## The longitudinal speed of sound, Debye temperature, formation energy and Young's modulus of crystals that contain oxygen

The table covers 17 crystals that contain oxygen. Its columns give the longitudinal speed of sound, Debye temperature, formation energy and Young's modulus. Every value comes from a calculation with MACE-MPA-0 in MACE 0.3.16.

```
crystal,longitudinal speed of sound (km/s),elastic Debye temperature (K),formation energy (eV/atom),Young's modulus (GPa)
InAg7O4 (C2/m),2.53,61.6,-0.2332,4.69
Pd4Se3O (I-42m),3.56,175.3,-0.3258,40.14
Ca6SiCO2 (Fm-3m),6.77,482.5,-1.1207,100.00
Zr4TeS3O4 (R3),5.55,356.0,-2.3936,108.62
MgZn6O7 (Imm2),6.03,418.5,-1.7381,114.39
TiSi2GeN4O2 (P1),6.74,547.4,-1.4409,125.81
Mg2ZnGeO4 (P2/m),6.37,473.6,-1.8925,126.26
Mg2HfSiO6 (Cc),5.77,461.7,-3.0644,128.11
LiAlO2 (P4_12_12),8.07,690.4,-2.8708,134.79
YGa2BiO6 (R3),5.20,397.8,-2.2211,143.52
Sc2ZrO5 (Cmc2_1),7.81,561.6,-3.6383,168.21
BaAl2SnO6 (R3),6.32,494.0,-2.5355,169.89
Mg5HgO6 (P4/mmm),6.27,533.9,-2.3031,171.30
ScTaO4 (P2/c),6.22,467.2,-3.3691,181.69
La4Zr3HfO14 (R-3m),6.58,489.8,-3.6762,213.11
MgBe3O4 (I-42m),10.13,939.6,-2.7632,242.14
Zn4SiGe3O12 (R3),7.37,636.5,-1.7553,256.89
```

InAg7O4 has the highest formation energy in the table, at −0.2332 eV/atom. La4Zr3HfO14 has the lowest, at −3.6762 eV/atom. In most pairs of crystals, the one with the higher formation energy has the lower Young's modulus.

Zn4SiGe3O12 and Mg2HfSiO6 break the tendency. With −1.7553 eV/atom, the formation energy of Zn4SiGe3O12 is higher than the −3.0644 eV/atom of Mg2HfSiO6. Its Young's modulus, 256.89 GPa, is higher than the 128.11 GPa of Mg2HfSiO6. Another counterexample is Mg5HgO6 compared with LiAlO2. Mg5HgO6 has the higher formation energy (−2.3031 eV/atom vs. −2.8708 eV/atom). Its Young's modulus is higher (171.30 GPa vs. 134.79 GPa). With −1.7381 eV/atom and −1.7553 eV/atom, the formation energy of MgZn6O7 and Zn4SiGe3O12 is nearly the same. The Young's modulus of MgZn6O7 is 114.39 GPa, that of Zn4SiGe3O12 is 256.89 GPa.